## Crystals that contain selenium and their calculated band gap and volume per atom

The table below lists the band gap and volume per atom of 11 crystals that contain selenium, calculated with PBEsol in the unnamed plane-wave code.

```
crystal      structure  band gap (eV)  volume per atom (Å³)
CaSe          P6_3/mmc            2.3                30.961
SiSnSe2S2           C2            1.6                26.417
Pb6Te3SeS2        P31m            0.9                37.896
GeSnSe2         P4/mmm            0.0                24.031
Tl8Te2SeC4S        R3m            0.0                24.973
PtTeSe              Cm            0.0                22.171
Hf2Si2SeS         P4mm            0.0                16.952
HfTiSe4             Pc            0.0                21.284
Te3SeO12          P4/m            0.0                12.432
Th2P2SeS          P4mm            0.0                21.582
HoAgSe2       I4_1/amd            0.0                23.002
```

The volume per atom tends to be larger where the band gap is larger, although the trend is not strict. Not all crystals follow this pattern. The band gap is larger for CaSe (2.3 eV) than for Pb6Te3SeS2 (0.9 eV), whereas the volume per atom of CaSe (30.961 Å³) is smaller than that of Pb6Te3SeS2 (37.896 Å³). Of all entries, Pb6Te3SeS2 shows the largest volume per atom, 37.896 Å³, and Te3SeO12 the smallest, 12.432 Å³.